# Table of minimum direct gap, density and volume per atom for crystals that contain silicon

We calculated the minimum direct gap, density and volume per atom of 12 crystals that contain silicon. The method was TPSS, and the program was VASP. The mean atomic mass comes from the formula alone, not from the calculations.

```json
[
  {"crystal": "SiSn", "structure": "wurtzite", "minimum direct gap (eV)": 0.20, "density (g/cm³)": 4.393, "volume per atom (Å³)": 27.7, "mean atomic mass (u)": 73},
  {"crystal": "CaSiAs2", "structure": "I-42d", "minimum direct gap (eV)": 1.39, "density (g/cm³)": 3.755, "volume per atom (Å³)": 24.1, "mean atomic mass (u)": 55},
  {"crystal": "MgSiAs2", "structure": "Pna2_1", "minimum direct gap (eV)": 1.71, "density (g/cm³)": 3.510, "volume per atom (Å³)": 23.9, "mean atomic mass (u)": 51},
  {"crystal": "SiGe3", "structure": "P-4m2", "minimum direct gap (eV)": 0.59, "density (g/cm³)": 4.490, "volume per atom (Å³)": 22.7, "mean atomic mass (u)": 61},
  {"crystal": "Si2Ge", "structure": "C2/m", "minimum direct gap (eV)": 1.11, "density (g/cm³)": 3.351, "volume per atom (Å³)": 21.3, "mean atomic mass (u)": 43},
  {"crystal": "SiGeO4", "structure": "Imm2", "minimum direct gap (eV)": 3.90, "density (g/cm³)": 2.354, "volume per atom (Å³)": 19.4, "mean atomic mass (u)": 27},
  {"crystal": "HfSiC2", "structure": "P6_3mc", "minimum direct gap (eV)": 1.07, "density (g/cm³)": 7.256, "volume per atom (Å³)": 13.2, "mean atomic mass (u)": 58},
  {"crystal": "Si2BiSbO8", "structure": "I-4m2", "minimum direct gap (eV)": 1.00, "density (g/cm³)": 5.957, "volume per atom (Å³)": 12.0, "mean atomic mass (u)": 43},
  {"crystal": "SiC", "structure": "P6_3mc", "minimum direct gap (eV)": 3.08, "density (g/cm³)": 3.204, "volume per atom (Å³)": 10.4, "mean atomic mass (u)": 20},
  {"crystal": "SnSiO4", "structure": "P-42_1m", "minimum direct gap (eV)": 2.06, "density (g/cm³)": 5.830, "volume per atom (Å³)": 10.0, "mean atomic mass (u)": 35},
  {"crystal": "SiGeO4", "structure": "P-42_1m", "minimum direct gap (eV)": 2.79, "density (g/cm³)": 5.181, "volume per atom (Å³)": 8.8, "mean atomic mass (u)": 27},
  {"crystal": "ZnSiN2", "structure": "R-3m", "minimum direct gap (eV)": 3.00, "density (g/cm³)": 5.808, "volume per atom (Å³)": 8.7, "mean atomic mass (u)": 30}
]
```

The mean atomic mass and the volume per atom tend to rise together. A higher mean atomic mass usually comes with a larger volume per atom. Compare ZnSiN2 and SiC: mean atomic mass 30 u and 20 u, volume per atom 8.7 Å³ and 10.4 Å³. Here the crystal with the higher mean atomic mass has the smaller volume per atom, against the trend. The same happens with SnSiO4 and SiGeO4 (Imm2). Here SnSiO4 has the higher mean atomic mass (35 u, while SiGeO4 (Imm2) has 27 u). Still, SnSiO4 has the smaller volume per atom: 10.0 Å³ against 19.4 Å³.